### Calculated work function and density of states near the Fermi level for sheets that contain chlorine

Listed below are 10 sheets that contain chlorine together with their work function and density of states near the Fermi level, each obtained from a PBE+D3(BJ) calculation in VASP 6.6.1.

| crystal | form | work function (eV) | DOS within 0.2 eV of the Fermi level (states/eV per atom) |
|---|---|---|---|
| NbBiCl | 3 layers | 3.75 | 0.55 |
| VClO | single layer | 5.18 | 0.75 |
| VCl3 | single layer | 5.85 | 0.98 |
| RuCl2O | 2 layers | 5.69 | 0.25 |
| YScCl2 | single layer | 4.53 | 1.07 |
| TiClO | 2 layers | 5.15 | 0.53 |
| Sc5Cl8 | 2 layers | 3.55 | 0.43 |
| YCl | 2 layers | 4.77 | 1.59 |
| Nb3Cl8 | single layer | 4.57 | 0.48 |
| TiCl3 | 2 layers | 5.21 | 0.67 |

Within this set, knowing the density of states near the Fermi level of a crystal says little about its work function.